## Point defects in crystals that contain oxygen compared by change in volume per atom and gap between filled and empty levels

The table lists change in volume per atom and gap between filled and empty levels for 9 point defects in crystals that contain oxygen, all calculated with HSE06 in the unnamed code.

```
crystal	crystal structure	defect	change in volume (%)	gap between filled and empty levels (eV)
BiFeO3	R3c	Rh-doped, cell of 40 atoms	-2.58	3.080
Nb2O5	C2/c	Au-doped, cell of 42 atoms	-0.80	2.909
LiNbO3	R3c	25% Cu	1.74	2.721
In2CdO4	spinel	12.5% Ga	-2.39	2.558
TaNO	P2_1/c	12.5% P	5.83	2.172
Sr2GeO4	Ama2	F-doped, cell of 42 atoms	0.77	1.996
GeO2	P4_12_12	Br-doped, cell of 24 atoms	15.11	1.877
Bi2SeO2	I4/mmm	25% In	2.58	1.857
Sr3MoO6	P2_1/c	P-doped, cell of 40 atoms	2.34	1.468
```

The gap between filled and empty levels and the change in volume per atom tend to move in opposite directions: a crystal whose gap between filled and empty levels is larger usually has a smaller change in volume per atom. TaNO with 12.5% P runs against this: its gap between filled and empty levels is larger than that of P-doped Sr3MoO6 (2.172 eV against 1.468 eV), yet its change in volume per atom, 5.83 %, is larger than the 2.34 % of P-doped Sr3MoO6. Of the crystals in the table, Br-doped GeO2 has the largest change in volume per atom, 15.11 %, and Rh-doped BiFeO3 the smallest change in volume per atom, -2.58 %.